The following table gathers calculated density, degree of spin polarisation near the Fermi level and mean nearest-neighbour distance for 8 crystals that contain rhodium. The calculations were performed in Quantum ESPRESSO 7.5 at the PBEsol level. Unlike the other columns, the mean atomic mass is fixed by the formula alone and was not calculated.

```
crystal,density (g/cm³),degree of spin polarisation (%),mean atomic mass (u),mean nearest-neighbour distance (Å)
MnRh (CsCl type),9.8,77.25,78.92,2.59
FeRhGe (P-62m),9.3,63.66,77.13,2.46
Ni4Rh (R-3m),10.0,61.56,67.54,2.46
MnRhGe (P-62m),8.9,43.57,76.83,2.50
Rh2Pb2O5 (P4/mmm),9.6,22.33,77.80,2.14
CuRh (WC type),10.9,9.52,83.23,2.61
Co2RhRu (P4/mmm),11.3,9.21,80.46,2.55
CoRhRu (I4mm),11.7,6.51,87.64,2.54
```

The degree of spin polarisation near the Fermi level ranges from 6.51 % for CoRhRu to 77.25 % for MnRh. On the whole, crystals with a higher density have a lower degree of spin polarisation near the Fermi level, though the tendency is not without exceptions. Compare MnRh with MnRhGe. With 9.8 g/cm³ against 8.9 g/cm³, MnRh has a higher density, yet its degree of spin polarisation near the Fermi level of 77.25 % is higher than the 43.57 % of MnRhGe.